### Maximum atomic spin moment and gap between filled and empty levels of point defects in crystals that contain aluminium

For 7 point defects in crystals that contain aluminium, we calculated maximum atomic spin moment and gap between filled and empty levels with PBEsol0 in VASP. The results are in the table. The relaxed structures come from PBE.

| crystal | crystal structure | defect | max. spin moment of an atom (μB) | gap between filled and empty levels (eV) |
|---|---|---|---|---|
| YScAl4N6 | Cm | 16.7% C | 0.35 | 1.5 |
| Al2AsP | R3m | Al vacancy (next to 4 P), cell of 31 atoms | 0.27 | 1.1 |
| InAlN2 | P3m1 | 6.25% C | 0.32 | 1.6 |
| AlIn2SbAs2 | Imm2 | Sb vacancy, cell of 29 atoms | 0.04 | 0.5 |
| Al3InO6 | R3 | Zn-doped, cell of 40 atoms | 0.10 | 0.0 |
| Al3Ga2InN6 | P3m1 | Al interstitial, cell of 49 atoms | 0.13 | 1.1 |
| AlGaInAs3 | Cm | As vacancy (next to 2 Al, 1 Ga and 1 In), cell of 35 atoms | 0.16 | 1.0 |

The gap between filled and empty levels is largest for InAlN2 with 6.25% C, with 1.6 eV, and smallest for Zn-doped Al3InO6, with 0.0 eV. Crystals with a larger gap between filled and empty levels mostly have a larger maximum atomic spin moment as well. InAlN2 with 6.25% C is an exception. Its gap between filled and empty levels is larger than that of YScAl4N6 with 16.7% C (1.6 eV against 1.5 eV), but its maximum atomic spin moment is smaller (0.32 μB against 0.35 μB). The mean gap between filled and empty levels is 1.4 eV for the 3 crystals that contain nitrogen and 0.7 eV for the rest.